The mean nearest-neighbour distance, degree of spin polarisation near the Fermi level, density of states near the Fermi level and maximum atomic spin moment shown here for 11 crystals of space group P2/m come from PBE calculations run in VASP 6.6.1.

```json
[
  {"crystal": "MnCrB8", "mean nearest-neighbour distance (Å)": 1.79, "degree of spin polarisation (%)": 32.10, "DOS within 0.2 eV of the Fermi level (states/eV per atom)": 0.2, "max. spin moment of an atom (μB)": 0.65},
  {"crystal": "CrAgWS4", "mean nearest-neighbour distance (Å)": 2.38, "degree of spin polarisation (%)": 40.65, "DOS within 0.2 eV of the Fermi level (states/eV per atom)": 0.3, "max. spin moment of an atom (μB)": 2.25},
  {"crystal": "CrCuWS4", "mean nearest-neighbour distance (Å)": 2.29, "degree of spin polarisation (%)": 34.92, "DOS within 0.2 eV of the Fermi level (states/eV per atom)": 0.3, "max. spin moment of an atom (μB)": 2.26},
  {"crystal": "NaFe2S4", "mean nearest-neighbour distance (Å)": 2.37, "degree of spin polarisation (%)": 95.06, "DOS within 0.2 eV of the Fermi level (states/eV per atom)": 0.7, "max. spin moment of an atom (μB)": 1.38},
  {"crystal": "Mn2Fe3Ni5", "mean nearest-neighbour distance (Å)": 2.51, "degree of spin polarisation (%)": 35.34, "DOS within 0.2 eV of the Fermi level (states/eV per atom)": 0.7, "max. spin moment of an atom (μB)": 3.31},
  {"crystal": "Fe2CoCu", "mean nearest-neighbour distance (Å)": 2.52, "degree of spin polarisation (%)": 56.25, "DOS within 0.2 eV of the Fermi level (states/eV per atom)": 0.9, "max. spin moment of an atom (μB)": 2.54},
  {"crystal": "Fe2Ni2PdPt", "mean nearest-neighbour distance (Å)": 2.53, "degree of spin polarisation (%)": 57.93, "DOS within 0.2 eV of the Fermi level (states/eV per atom)": 0.9, "max. spin moment of an atom (μB)": 2.90},
  {"crystal": "Fe2Co2NiPd3", "mean nearest-neighbour distance (Å)": 2.58, "degree of spin polarisation (%)": 69.59, "DOS within 0.2 eV of the Fermi level (states/eV per atom)": 0.9, "max. spin moment of an atom (μB)": 2.95},
  {"crystal": "CoNiCu2", "mean nearest-neighbour distance (Å)": 2.46, "degree of spin polarisation (%)": 64.05, "DOS within 0.2 eV of the Fermi level (states/eV per atom)": 1.0, "max. spin moment of an atom (μB)": 1.70},
  {"crystal": "CoRu", "mean nearest-neighbour distance (Å)": 2.54, "degree of spin polarisation (%)": 7.61, "DOS within 0.2 eV of the Fermi level (states/eV per atom)": 1.5, "max. spin moment of an atom (μB)": 1.13},
  {"crystal": "Mn2CoNi", "mean nearest-neighbour distance (Å)": 2.43, "degree of spin polarisation (%)": 9.11, "DOS within 0.2 eV of the Fermi level (states/eV per atom)": 1.5, "max. spin moment of an atom (μB)": 2.08}
]
```

The largest mean nearest-neighbour distance in the table belongs to Fe2Co2NiPd3, at 2.58 Å, and the smallest mean nearest-neighbour distance belongs to MnCrB8, at 1.79 Å. In most cases, the crystals with a larger mean nearest-neighbour distance also show a higher density of states near the Fermi level. Fe2Ni2PdPt doesn't follow this tendency: its mean nearest-neighbour distance is larger than that of Mn2CoNi (2.53 Å against 2.43 Å), yet its density of states near the Fermi level is lower (0.9 states/eV per atom against 1.5 states/eV per atom). Fe2CoCu breaks the pattern too when set against CoNiCu2. Its mean nearest-neighbour distance is larger (2.52 Å compared with 2.46 Å), but the density of states near the Fermi level of Fe2CoCu (0.9 states/eV per atom) is lower than that of CoNiCu2 (1.0 states/eV per atom). Compare Mn2Fe3Ni5 and CoRu: almost the same mean nearest-neighbour distance, at 2.51 Å and 2.54 Å, but a density of states near the Fermi level of 0.7 states/eV per atom against 1.5 states/eV per atom.